Lattice parameters c for a set of crystals of space group P4/mbm that contain boron: calculated values

The table below lists the lattice parameters c of 9 crystals of space group P4/mbm that contain boron, calculated with SevenNet-0 in SevenNet. Unlike the other columns, the mean atomic mass is derived from the formula alone and was not calculated.

```
crystal	mean atomic mass (u)	c (Å)
V3B2	34.89	3.03
Mo3B2	61.89	3.14
FeMo2B2	53.87	3.18
Ta3B2	112.89	3.31
Nb3B2	60.07	3.31
CoRe2B2	90.59	3.46
OsRe2B2	116.85	3.56
CeB2C2	37.15	3.75
LaB2C2	36.91	3.96
```

At the two ends of the range in lattice parameter c are V3B2, with 3.03 Å, and LaB2C2, with 3.96 Å. In this table, the mean atomic mass shows no clear dependence on the lattice parameter c.